Point defects in crystals that contain silicon: maximum shift of a host atom, defect formation energy and outward shift of the neighbours

The table below lists the maximum shift of a host atom, defect formation energy and outward shift of the neighbours of 12 point defects in crystals that contain silicon, all of which were calculated with PET-OMat-S in UPET.

| crystal | crystal structure | defect | max. shift of a host atom (Å) | defect formation energy (eV) | mean outward shift of neighbours (Å) |
|---|---|---|---|---|---|
| ScNbSi2O8 | I-4m2 | Nb-on-Si antisite (site 2 of 2), cell of 36 atoms | 0.20 | 2.72 | 0.19 |
| Ni2RuSi6 | Immm | Si-on-Ni antisite, cell of 36 atoms | 0.15 | 2.46 | 0.13 |
| ZrCuSiAs | P4/nmm | As-on-Cu antisite, cell of 32 atoms | 0.23 | 2.12 | 0.10 |
| Sc5Si3 | P6_3/mcm | Si vacancy, cell of 31 atoms | 0.09 | 0.99 | 0.01 |
| WMoSi4 | C2/m | W-on-Mo antisite, cell of 36 atoms | 0.00 | 0.47 | 0.00 |
| Si3Ge3N8 | C2 | N vacancy (site 3 of 4), cell of 27 atoms | 0.18 | 3.65 | -0.01 |
| Ti2TaNbSi8 | Cm | Si vacancy (site 4 of 6), cell of 23 atoms | 0.16 | 0.92 | -0.01 |
| WMoSi3Ge | P4mm | Ge vacancy, cell of 23 atoms | 0.14 | 1.67 | -0.03 |
| ZrSi2 | Fddd | Zr vacancy, cell of 35 atoms | 0.17 | 2.69 | -0.03 |
| TiSiC2 | P3m1 | C vacancy (site 1 of 8), cell of 47 atoms | 0.10 | 0.69 | -0.08 |
| CoNiSi | half-Heusler | Si-on-Co antisite, cell of 24 atoms | 0.09 | -1.36 | -0.09 |
| Si3Ge2 | R3m | Ge vacancy (next to 1 Ge and 3 Si), cell of 29 atoms | 2.22 | 2.26 | -0.61 |

There is a tendency in the table for a higher defect formation energy to go together with a larger maximum shift of a host atom, even if not every crystal fits it. Not all crystals fit this pattern, as the case of the N vacancy in Si3Ge3N8 and the Ge vacancy in Si3Ge2 shows: the defect formation energy of the N vacancy in Si3Ge3N8 is higher (3.65 eV against 2.26 eV), while its maximum shift of a host atom is smaller (0.18 Å against 2.22 Å).

The defect formation energy ranges from -1.36 eV for the Si-on-Co antisite in CoNiSi, which has the lowest defect formation energy, up to 3.65 eV for the N vacancy in Si3Ge3N8, which has the highest defect formation energy. Taking only the 3 crystals that contain germanium, the mean defect formation energy is 2.53 eV, while for the remaining crystals it is 1.30 eV.

The defects are taken to be neutral, and their energies are given for atoms exchanged with the pure elements.